### Calculated distance to the site's neighbours, gap between filled and empty levels and change in volume per atom of selenium-doped crystals that contain oxygen

The table lists the distance to the site's neighbours, gap between filled and empty levels and change in volume per atom of 7 selenium-doped crystals that contain oxygen, calculated with r2SCAN+D3(BJ)-ATM in the unnamed plane-wave code.

<table>
<tr><th>crystal</th><th>crystal structure</th><th>defect</th><th>mean distance to neighbours (Å)</th><th>gap between filled and empty levels (eV)</th><th>change in volume (%)</th></tr>
<tr><td>In2O3</td><td>R-3c</td><td>Se-doped, cell of 40 atoms</td><td>2.1686</td><td>0.00</td><td>1.20</td></tr>
<tr><td>ZnSnO3</td><td>R-3</td><td>Se-doped, cell of 40 atoms</td><td>2.4749</td><td>0.62</td><td>2.12</td></tr>
<tr><td>NbAlO4</td><td>C2/m</td><td>Se-doped, cell of 48 atoms</td><td>2.2789</td><td>2.78</td><td>3.02</td></tr>
<tr><td>Ba2LaRuO6</td><td>P-1</td><td>Se-doped, cell of 40 atoms</td><td>2.3940</td><td>0.91</td><td>3.60</td></tr>
<tr><td>Ba2LaTaO6</td><td>R-3</td><td>Se-doped, cell of 30 atoms</td><td>2.6886</td><td>3.03</td><td>4.46</td></tr>
<tr><td>SiO2</td><td>I-42d</td><td>Se-doped, cell of 24 atoms</td><td>2.2312</td><td>4.81</td><td>4.70</td></tr>
<tr><td>SrTiO3</td><td>I4/mcm</td><td>Se-doped, cell of 40 atoms</td><td>2.3353</td><td>1.92</td><td>5.12</td></tr>
</table>

Of the crystals listed, Se-doped SiO2 has the largest gap between filled and empty levels (4.81 eV) and Se-doped In2O3 the smallest (0.00 eV). The table shows a tendency for the change in volume per atom to rise with the gap between filled and empty levels. Se-doped Ba2LaTaO6 departs from this tendency: its gap between filled and empty levels is larger than that of Se-doped SrTiO3 (3.03 eV against 1.92 eV), yet its change in volume per atom is smaller (4.46 % against 5.12 %).